### Mean nearest-neighbour distance and longitudinal speed of sound of crystals that contain vanadium

Calculated mean nearest-neighbour distance and longitudinal speed of sound of 14 crystals that contain vanadium are given below. Method: MACE-MPA-0. Program: MACE 0.3.16. Mean atomic mass: from the formula, not from the calculations.

<table>
<tr><th>crystal</th><th>mean atomic mass (u)</th><th>mean nearest-neighbour distance (Å)</th><th>longitudinal speed of sound (km/s)</th></tr>
<tr><td>TaVCo6 (Cmme)</td><td>73</td><td>2.468</td><td>5.7</td></tr>
<tr><td>ZrHf2VN4 (Pmm2)</td><td>69</td><td>2.209</td><td>6.3</td></tr>
<tr><td>VCoAs2 (Pmn2_1)</td><td>65</td><td>2.395</td><td>5.5</td></tr>
<tr><td>VZn3 (Cu3Au type)</td><td>62</td><td>2.708</td><td>5.4</td></tr>
<tr><td>Hf2VIrO8 (Cmm2)</td><td>61</td><td>2.001</td><td>6.1</td></tr>
<tr><td>V7Ru (Im-3m)</td><td>57</td><td>2.598</td><td>6.5</td></tr>
<tr><td>V7Ru (I4/mmm)</td><td>57</td><td>2.574</td><td>6.6</td></tr>
<tr><td>Hf2NbVO8 (Cmm2)</td><td>52</td><td>2.029</td><td>6.5</td></tr>
<tr><td>NbVSi2 (Pmmm)</td><td>50</td><td>2.550</td><td>6.9</td></tr>
<tr><td>Zr2VCN2 (Imm2)</td><td>46</td><td>2.201</td><td>7.7</td></tr>
<tr><td>ZrVS4 (Pc)</td><td>45</td><td>2.447</td><td>5.5</td></tr>
<tr><td>HfTi3VN5 (Cm)</td><td>44</td><td>2.094</td><td>7.6</td></tr>
<tr><td>VInO3 (R3c)</td><td>43</td><td>2.055</td><td>6.6</td></tr>
<tr><td>TiVC (P3m1)</td><td>37</td><td>2.064</td><td>7.6</td></tr>
</table>

The longitudinal speed of sound of Zr2VCN2, 7.7 km/s, is the highest in the table. That of VZn3, 5.4 km/s, is the lowest. In most cases, the higher the longitudinal speed of sound, the lower the mean atomic mass.

V7Ru (Im-3m) and ZrVS4 depart from this. The longitudinal speed of sound of V7Ru (Im-3m) is higher (6.5 km/s against 5.5 km/s), but its mean atomic mass is higher (57 u against 45 u). Of the crystals listed, 3 contain nitrogen. Their mean longitudinal speed of sound is 7.2 km/s, against 6.3 km/s for the others.